### Crystals of space group P-3m1: Young's modulus, formation energy, Debye temperature and band gap

We calculate the Young's modulus, formation energy, Debye temperature and band gap of 17 crystals of space group P-3m1 with LDA, using VASP 6.6.1, and collect the results below.

\begin{tabular}{lrrrr}
\hline
crystal & Young's modulus (GPa) & formation energy (eV/atom) & elastic Debye temperature (K) & band gap (eV) \\
\hline
CrWMo2N4 & 604.68 & -0.79 & 743.39 & 0.00 \\
HfTi2CN2 & 477.53 & -1.79 & 726.01 & 0.00 \\
Sc2VN3 & 476.40 & -2.03 & 948.78 & 0.00 \\
Sc2AlN3 & 405.57 & -2.03 & 940.62 & 0.19 \\
Mg2ZnO3 & 268.72 & -2.63 & 738.20 & 3.34 \\
Mg2CdO3 & 229.28 & -2.47 & 609.35 & 2.21 \\
Ca2MgO3 & 221.88 & -3.25 & 724.95 & 3.84 \\
Ca2ZnO3 & 153.19 & -2.79 & 521.41 & 3.35 \\
CaBe2As2 & 127.54 & -0.67 & 456.62 & 0.51 \\
MgBe2As2 & 125.48 & -0.35 & 461.58 & 0.27 \\
ScInCu2O4 & 117.45 & -2.04 & 393.28 & 0.90 \\
CoAgSb2 & 106.17 & -0.09 & 263.24 & 0.00 \\
Be2CuAs2 & 102.98 & 0.06 & 366.59 & 0.00 \\
Y3MgTl2 & 79.81 & -0.43 & 226.68 & 0.00 \\
Y3Mg2Tl & 72.91 & -0.27 & 252.69 & 0.00 \\
Ca3Tl2Cd & 61.10 & -0.53 & 210.31 & 0.00 \\
LiAuSn2 & 47.84 & -0.34 & 174.31 & 0.00 \\
\hline
\end{tabular}

In general, where the Debye temperature is higher, the Young's modulus is higher too. One exception is Sc2VN3 compared with CrWMo2N4. Its Debye temperature is higher (948.78 K against 743.39 K), while its Young's modulus is lower (476.40 GPa against 604.68 GPa). The calculations say nothing about whether each of these crystals can be made. Some of them exist only on paper.